The table below lists the band gaps of 10 crystals that contain aluminium, calculated with optB88-vdW in CP2K. The crystal structures were relaxed beforehand with a different method, PBEsol. The mean atomic mass needs no calculation of this kind, since it follows from the formula of each crystal.

```
crystal              band gap (eV)  mean atomic mass (u)
AlRu (CsCl type)               0.0                 64.03
Ta5Al2C3 (R-3m)                0.0                 99.47
Al3BN4 (Pm)                    4.1                 18.47
Al5In3Sb4As2P2 (Cm)            0.5                 73.64
AlN (wurtzite)                 4.4                 20.49
AlGaAsN (P3m1)                 0.0                 46.41
Al5As2P3 (I-4m2)               1.7                 37.77
TiAl4Mo (C2/m)                 0.0                 41.96
Al4CuRu (I422)                 0.0                 45.42
LiAlO2 (P4_12_12)              4.8                 16.48
```

Crystals with a larger band gap mostly have a lower mean atomic mass. This does not hold for Al5In3Sb4As2P2 and TiAl4Mo. Although Al5In3Sb4As2P2 has a larger band gap, 0.5 eV against 0.0 eV, its mean atomic mass of 73.64 u is higher than the 41.96 u of TiAl4Mo.